## Computed effective electron mass and minimum direct gap for crystals that contain scandium

Calculated values of effective electron mass and minimum direct gap for 17 crystals that contain scandium are collected in the table. The calculations used PBEsol in Quantum ESPRESSO 7.5.

```
crystal            electron mass (mₑ)  minimum direct gap (eV)
La2YScO6 (Amm2)                 0.960                     3.62
Y3ScO6 (P-3m1)                  0.479                     3.35
LaScAl2O6 (I-42m)               1.316                     3.11
ScCuSi2O6 (C2/c)                0.784                     2.94
Y2ScAl2N5 (R3m)                 0.302                     2.45
ScGa2N3 (I-4m2)                 0.245                     2.41
CuScO2 (P6_3/mmc)               0.992                     2.30
Sc5BN6 (P3m1)                   0.412                     2.05
Sc2GaInB2N6 (C2)                0.947                     1.91
ScTaGe2O6 (Fm-3m)               0.277                     1.67
Y3Sc2InN6 (P-3m1)               0.323                     1.01
Sc2Ga3InN6 (Pm)                 0.220                     0.99
Sc3BN4 (Pm)                     0.889                     0.94
ScGaIn4N6 (Cm)                  0.147                     0.93
YScIn2N4 (P4mm)                 0.280                     0.57
ScAlIn2As4 (P3m1)               0.074                     0.51
YSc4GaN6 (Cm)                   0.226                     0.34
```

With 3.62 eV, La2YScO6 has the largest minimum direct gap in the table, while YSc4GaN6 has the smallest, 0.34 eV. The minimum direct gap and the effective electron mass tend to rise together: a crystal whose minimum direct gap is larger usually has a larger effective electron mass. ScGa2N3 runs against this: its minimum direct gap is larger than that of Sc3BN4 (2.41 eV against 0.94 eV), yet its effective electron mass, 0.245 mₑ, is smaller than the 0.889 mₑ of Sc3BN4. A clear contrast appears between Sc3BN4 and ScGaIn4N6: nearly equal in minimum direct gap (0.94 eV, 0.93 eV), they differ in effective electron mass (0.889 mₑ, 0.147 mₑ). On average, the minimum direct gap is 2.83 eV for the 6 crystals that contain oxygen and 1.28 eV for the others.

Calculations of this kind do not show whether all of these crystals can be made, and some of them exist only on paper.